Density, formation energy and mean nearest-neighbour distance in crystals that contain nickel

For 12 crystals that contain nickel I computed the density, formation energy and mean nearest-neighbour distance using r2SCAN as implemented in the unnamed plane-wave code. The values are collected below. Mean atomic masses follow from the formulas and are given here only for comparison.

```
crystal,density (g/cm³),mean atomic mass (u),formation energy (eV/atom),mean nearest-neighbour distance (Å)
La7Ni3 (P6_3mc),6.704,114.84,-0.21,2.85
In8Ni3Ag (P422),8.581,100.21,-0.10,2.71
RbNiCl3 (P6_3/mmc),3.340,50.10,-1.58,2.62
Ni3Sn2Te2 (R-3m),8.208,95.53,-0.04,2.58
Mg4GaNi5 (P4/m),5.737,46.04,-0.18,2.52
CoNi3Cu4 (R3m),9.219,61.15,0.05,2.47
NiPt3Si4 (P2_1/m),10.984,94.53,-0.63,2.36
NiRuSi2 (Pmn2_1),7.037,53.98,-0.60,2.33
Ni2PdPtSi4 (Pm),8.194,66.40,-0.53,2.33
NiP (Cmcm),6.141,44.83,-0.17,2.27
NiCuSeS (P3m1),5.689,58.32,-0.22,2.26
Al2NiCu3O6 (C2/m),5.471,33.27,-1.84,1.85
```

Where the mean atomic mass is higher, the density tends to be higher too, with some exceptions. Compare La7Ni3 with CoNi3Cu4: the first has the higher mean atomic mass (114.84 u against 61.15 u) and still the lower density (6.704 g/cm³ against 9.219 g/cm³).

The lower density of La7Ni3 compared with CoNi3Cu4 is explained by the room its atoms take up, 28.45 Å³ per atom against 11.01 Å³. That more than makes up for their greater mass. Mean density: 8.738 g/cm³ over the 3 crystals that contain silicon, 6.566 g/cm³ over the rest.